### Crystals of three elements and their minimum direct gap and effective hole mass

For 9 crystals of three elements we calculated the minimum direct gap and effective hole mass with r2SCAN+rVV10 in the unnamed plane-wave code, and the table collects those values. We took the structures as relaxed with PBEsol and then ran the calculations on them.

```json
[
  {"crystal": "AlIn6As7", "structure": "I-4m2", "minimum direct gap (eV)": 0.39, "hole mass (mₑ)": 0.07},
  {"crystal": "Pb7Te2S5", "structure": "C2/m", "minimum direct gap (eV)": 0.49, "hole mass (mₑ)": 0.16},
  {"crystal": "Mg6SnO7", "structure": "R-3m", "minimum direct gap (eV)": 1.00, "hole mass (mₑ)": 1.11},
  {"crystal": "Sc2Pb2Te5", "structure": "Cm", "minimum direct gap (eV)": 1.19, "hole mass (mₑ)": 0.27},
  {"crystal": "CdPbTe2", "structure": "Cm", "minimum direct gap (eV)": 1.41, "hole mass (mₑ)": 0.56},
  {"crystal": "CdPbSe2", "structure": "Cm", "minimum direct gap (eV)": 1.52, "hole mass (mₑ)": 0.73},
  {"crystal": "CdPbS2", "structure": "Cm", "minimum direct gap (eV)": 1.63, "hole mass (mₑ)": 1.02},
  {"crystal": "ZrTi3O8", "structure": "Pmm2", "minimum direct gap (eV)": 3.40, "hole mass (mₑ)": 1.48},
  {"crystal": "Mg4ZnO5", "structure": "C2/m", "minimum direct gap (eV)": 4.68, "hole mass (mₑ)": 1.24}
]
```

For effective hole mass, the two ends are ZrTi3O8 at 1.48 mₑ and AlIn6As7 at 0.07 mₑ. So effective hole mass and minimum direct gap tend to rise together, and a larger effective hole mass generally means a larger minimum direct gap. Against the trend, Mg6SnO7 has a larger effective hole mass than CdPbTe2, 1.11 mₑ against 0.56 mₑ, and a minimum direct gap that is smaller, 1.00 eV against 1.41 eV. Take CdPbS2 1.02 mₑ, CdPbSe2 0.73 mₑ, CdPbTe2 0.56 mₑ. Only one element changes, down the group, and the effective hole mass drops step by step.